Please find below the change in volume per atom and distance to the site's neighbours of 9 point defects in crystals that contain arsenic, which I calculated with PBEsol in GPAW.

```
crystal      crystal structure                                           defect  change in volume (%)  mean distance to neighbours (Å)
Al3Sb2As                  P3m1                                           25% Ge                 -3.11                            2.528
Ga5AsP4                   Imm2                                           20% Si                 -2.50                            2.277
GaInSbAs                    Pm                                          12.5% S                 -1.08                            2.551
Cd2AsCl                    R3m  25% S, +2.4% biaxial strain in the (0001) plane                 -0.45                            2.612
BAs                zinc blende                       Ge-doped, cell of 32 atoms                 -0.01                            2.080
In2Pt8As                P4/mmm                                         12.5% Ag                  0.87                            2.843
GaIn2SbAs2                P3m1                                         12.5% Sn                  1.23                            2.667
AlGa2In3As6               P3m1                       Sn-doped, cell of 36 atoms                  1.34                            2.659
AlGaIn2As4                 R3m                       Sn-doped, cell of 32 atoms                  2.10                            2.667
```

Crystals with a larger change in volume per atom tend, on the whole, to have a larger distance to the site's neighbours as well. This does not hold for Ge-doped BAs and Al3Sb2As with 25% Ge. The change in volume per atom of Ge-doped BAs is larger, at -0.01 % against -3.11 %, but its distance to the site's neighbours is smaller, at 2.080 Å against 2.528 Å. Taking separately the 5 crystals that contain indium, I find a mean distance to the site's neighbours of 2.677 Å, compared with 2.374 Å for the other crystals.